Calculated effective hole mass and effective electron mass of crystals that contain hafnium

The table below lists the effective hole mass and effective electron mass of 13 crystals that contain hafnium, calculated with PBEsol in CP2K. The structures themselves were relaxed with r2SCAN, not with the method used for the values.

| crystal | structure | hole mass (mₑ) | electron mass (mₑ) |
|---|---|---|---|
| HfSn3O8 | P2 | 2.4 | 0.3 |
| Hf3Ge3N8 | P-6 | 1.3 | 0.3 |
| HfSiGeSnO8 | Cmm2 | 1.5 | 0.3 |
| HfSi2GeO8 | Immm | 1.5 | 0.4 |
| Hf2SiGeO8 | Cmmm | 1.6 | 0.4 |
| KLaHf2O6 | Amm2 | 1.3 | 0.5 |
| HfGe4SnO8 | P2/m | 1.3 | 0.6 |
| Ba2HfTiO6 | P4/mmm | 1.2 | 0.6 |
| ZrHfSnO6 | P3m1 | 0.9 | 0.7 |
| HfO2 | fluorite | 0.7 | 0.8 |
| KYHf2O6 | Amm2 | 1.5 | 1.0 |
| ZrHf6SnO16 | Amm2 | 1.5 | 1.0 |
| KHf2AsO6 | Amm2 | 1.8 | 1.1 |

Compare the effective hole mass and effective electron mass columns: no clear pattern links them. The effective hole mass ranges from 0.7 mₑ for HfO2 up to 2.4 mₑ for HfSn3O8.